# Band gap, lattice parameter a and formation energy for a set of crystals of space group R3m

The band gap, lattice parameter a and formation energy given here for 7 crystals of space group R3m came from PBE+D3 calculations run in VASP. The mean atomic mass was worked out from the formula and was not part of the computed results.

```
crystal,band gap (eV),mean atomic mass (u),a (Å),formation energy (eV/atom)
SiGe9,0.0,68.2,4.0494,0.0135
AgInTe2,0.0,119.5,4.6113,-0.2145
Al2AsP,1.3,40.0,3.9499,-0.5510
Zn2SeS,1.5,60.4,3.9053,-0.7796
Be3CdSeS3,0.9,39.3,3.6009,-0.8142
Al2SeS,1.4,41.2,3.6600,-0.8151
ZnBe3SeS3,1.5,33.4,3.5646,-0.9209
```

The lattice parameter a ranged from 3.5646 Å for ZnBe3SeS3 to 4.6113 Å for AgInTe2. Where the lattice parameter a was larger, the formation energy was mostly higher too. Not every pair followed it. AgInTe2 had a larger lattice parameter a than SiGe9 (4.6113 Å against 4.0494 Å), but a formation energy of -0.2145 eV/atom, which was lower than the 0.0135 eV/atom of SiGe9.